Density of states near the Fermi level and maximum atomic spin moment of crystals that contain ruthenium

The density of states near the Fermi level and maximum atomic spin moment listed here for 11 crystals that contain ruthenium are calculated values. We obtained them with AM05 in SIESTA. The atomic positions and cell shapes were taken from a prior relaxation with PBEsol. The mean atomic mass is included for reference. It follows from the formula and involves no calculation of the crystal.

```
crystal      structure  DOS within 0.2 eV of the Fermi level (states/eV per atom)  max. spin moment of an atom (μB)  mean atomic mass (u)
Sr2ZrRuO6         I4/m                                                        0.3                             1.294                 46.35
Ba2ZrRuO6       P4/mmm                                                        0.5                             0.193                 56.29
SrCaRu2O6         Amm2                                                        0.7                             0.000                 42.58
SrRuO3          I4/mcm                                                        0.7                             0.866                 47.34
BaSrRu2O6         Imm2                                                        0.8                             0.757                 52.31
RuPbO3          I4/mcm                                                        0.8                             0.672                 71.25
CaRuO3          I4/mcm                                                        0.8                             0.042                 37.83
MnPd2Pt2Ru3       Pmmm                                                        1.2                             1.933                120.14
MnCo2Ni4Ru        Pmm2                                                        1.4                             2.818                 63.58
AgRu           WC type                                                        1.4                             0.000                104.47
AgRu              Cmmm                                                        1.5                             0.000                104.47
```

We see no clear connection between the density of states near the Fermi level and the maximum atomic spin moment of these crystals.